### Sheets that contain sulfur: computed energy above the bulk, minimum direct gap and mean nearest-neighbour distance

Listed below are the energy above the bulk, minimum direct gap and mean nearest-neighbour distance of 7 sheets that contain sulfur. The values were calculated with VASP 6.6.1 at the r2SCAN+D3(BJ) level.

| crystal | form | energy above the bulk (J/m²) | minimum direct gap (eV) | mean nearest-neighbour distance (Å) |
|---|---|---|---|---|
| HfSn2SeS5 | single layer | 0.286 | 1.63 | 2.5633 |
| WMo3Se7S | single layer | 0.438 | 1.59 | 2.4949 |
| Bi2S2O | 2 layers | 0.624 | 0.93 | 2.4942 |
| GaIn3Se2S2 | 2 layers | 0.259 | 1.63 | 2.4924 |
| W2SnSe2S4 | single layer | 0.405 | 0.69 | 2.4628 |
| Ga4Se3S | single layer | 0.260 | 2.64 | 2.4066 |
| ZrSeS2 | single layer | 0.339 | 1.25 | 2.3904 |

With 0.624 J/m², the energy above the bulk of Bi2S2O is the highest in the set. The lowest energy above the bulk, 0.259 J/m², is calculated for GaIn3Se2S2. A larger minimum direct gap is generally accompanied by a lower energy above the bulk, although the trend is not strict. This tendency is not followed by WMo3Se7S and W2SnSe2S4. Although the minimum direct gap of WMo3Se7S is larger (1.59 eV against 0.69 eV), its energy above the bulk of 0.438 J/m² is higher than the 0.405 J/m² of W2SnSe2S4.